Each of the 9 crystals of two elements in the table was calculated with PBE using SIESTA, and the columns give their net spin moment per atom and Fermi velocity. The crystal structures used here had been relaxed beforehand with PBEsol.

```
crystal,structure,net moment per atom (μB),mean Fermi velocity (×10⁵ m/s)
Mn3Fe,Cu3Au type,0.00,3.07
Ni2Cu,I4/mmm,0.32,2.26
CoCu3,I4/mmm,0.36,1.91
Ni3Pd,Fm-3m,0.52,2.32
Ni2Pd,I4/mmm,0.56,2.61
CoPt,R-3m,1.06,4.01
FeCu,R-3m,1.26,3.93
FePd,R-3m,1.61,3.91
Fe2Pt,I4/mmm,2.01,3.40
```

- The largest net spin moment per atom in the table belongs to Fe2Pt (2.01 μB), the smallest to Mn3Fe (0.00 μB).
- There is a general tendency in the table for the Fermi velocity to be higher when the net spin moment per atom is larger.
- An exception is found in Fe2Pt and CoPt, where the crystal with the larger net spin moment per atom, Fe2Pt (2.01 μB against 1.06 μB), has the lower Fermi velocity, 3.40 ×10⁵ m/s against 4.01 ×10⁵ m/s.